# Point defects in crystals that contain zinc: calculated distance to the site's neighbours, change in volume per atom and maximum gap near the Fermi level

Calculations with VASP at the PBEsol level yielded the distance to the site's neighbours, change in volume per atom and maximum gap near the Fermi level reported below for 11 point defects in crystals that contain zinc.

```
crystal,crystal structure,defect,mean distance to neighbours (Å),change in volume (%),max. gap near the Fermi level (eV)
Zn5TeSe4,I-4m2,20% Sb,2.97,8.12,0.2
Mg4ZnO5,C2/m,10% F,2.25,4.13,2.6
MgZnAl4O8,F-43m,"Ge-doped, cell of 28 atoms",2.06,2.82,3.0
Zn4GeSnO8,F-43m,"Cd-doped, cell of 28 atoms",2.25,2.54,0.7
MgZnSe2,I-42d,"In-doped, cell of 32 atoms",2.72,1.68,1.4
Mg5Zn2O7,R-3m,6.67% Al,1.98,1.24,2.8
Mg3ZnSe4,R-3m,6.25% Br,2.85,1.22,0.9
Zn5SeS4,Cm,"Au-doped, cell of 30 atoms",2.44,0.56,1.5
CdZnS2,Cmc2_1,"25% Sb, −2% biaxial strain in the (10-10) plane",2.75,0.49,0.4
ZnCd2Te3,I-4m2,"V-doped, cell of 30 atoms",2.68,0.46,0.4
Mg3ZnO4,Cm,"8.33% Al, −1.5% biaxial strain in the (11-20) plane",1.80,0.09,1.8
```

Of all entries, Zn5TeSe4 with 20% Sb shows the largest distance to the site's neighbours, 2.97 Å, and Mg3ZnO4 with 8.33% Al the smallest, 1.80 Å. A smaller maximum gap near the Fermi level is mostly found in crystals whose distance to the site's neighbours is larger.

This trend does not hold for every pair, however. Of Mg3ZnSe4 with 6.25% Br and V-doped ZnCd2Te3, Mg3ZnSe4 with 6.25% Br has the larger distance to the site's neighbours (2.85 Å against 2.68 Å), yet its maximum gap near the Fermi level (0.9 eV) is larger than that of V-doped ZnCd2Te3 (0.4 eV). The 5 crystals that contain oxygen have a mean distance to the site's neighbours of 2.07 Å, while the remaining ones average 2.74 Å.